Collected below are the density of states near the Fermi level and work function of 11 films with (010) faces, obtained from PBE calculations carried out with GPAW. Before these calculations, all structures were relaxed with PBEsol.

```
crystal         crystal structure                     film  DOS within 0.2 eV of the Fermi level (states/eV per atom)  work function (eV)
Zr2GaBi(010)                 Amm2                    7.8 Å                                                       1.05                 3.9
TaWMo2Si8(010)               Cmm2                    3.9 Å                                                       1.11                 4.4
Y2AlSi2Sn(010)               C2/m                    4.2 Å                                                       0.53                 3.3
TiAl2(010)                   Cmmm                   12.1 Å                                                       0.46                 4.3
Ta3B4(010)                   Immm                    8.2 Å                                                       0.48                 4.6
Pt2SiGe(010)                    –  12 Å, Ge at the surface                                                       0.45                 4.6
AuSe(010)                    C2/m                    5.6 Å                                                       0.45                 4.4
W6C5(010)                    C2/m                    4.6 Å                                                       0.68                 4.9
SrPb(010)                    Cmcm                    6.1 Å                                                       0.43                 2.3
TiSi2(010)                   Fddd                   12.3 Å                                                       0.50                 4.6
TiNbSi4(010)                 Amm2                    7.0 Å                                                       0.49                 4.5
```

The highest density of states near the Fermi level in the table, 1.11 states/eV per atom, belongs to TaWMo2Si8(010), whereas SrPb(010) has the lowest, 0.43 states/eV per atom. Across these crystals, work function and density of states near the Fermi level appear to vary independently of one another.